Films that contain bromine: mean nearest-neighbour distance and surface energy

For 11 films that contain bromine, the mean nearest-neighbour distance and surface energy were calculated with PET-MAD-S 1.6 using UPET. The results are given below.

```
crystal          crystal structure    film  mean nearest-neighbour distance (Å)  surface energy (J/m²)
CsPbBr3(010)                  Pnma   4.5 Å                               2.9319                  0.137
PbBrF(100)                  P4/nmm   6.2 Å                               2.6204                  0.393
TlBr(110)                rock salt  13.9 Å                               3.1673                  0.161
LaSeBr(010)                   Pnma   6.8 Å                               2.9196                  0.328
AgBr(110)                rock salt  14.0 Å                               2.8141                  0.348
CsLiBr2(100)                P4/nmm  10.5 Å                               2.7758                  0.191
YTlBr4(010)                   Cmmm  15.7 Å                               2.8707                  0.043
Li2BrCl(11-20)                P3m1   8.0 Å                               2.3466                  0.209
GaAgBrN(11-20)                 R3m   8.3 Å                               2.0812                  0.371
CdBiS2Br(010)                 C2/m   4.0 Å                               2.5813                  0.242
GaCuAsBr(11-20)                R3m   8.1 Å                               2.3399                  0.445
```

The surface energy ranges from 0.043 J/m² for YTlBr4(010) to 0.445 J/m² for GaCuAsBr(11-20). The surface energy is mostly lower where the mean nearest-neighbour distance is larger, though not in every case.

LaSeBr(010) and CsLiBr2(100) run against this tendency: LaSeBr(010) has the larger mean nearest-neighbour distance (2.9196 Å against 2.7758 Å), yet its surface energy is higher (0.328 J/m² against 0.191 J/m²). CsPbBr3(010) and LaSeBr(010) match closely in mean nearest-neighbour distance (2.9319 Å, 2.9196 Å) but not in surface energy (0.137 J/m², 0.328 J/m²).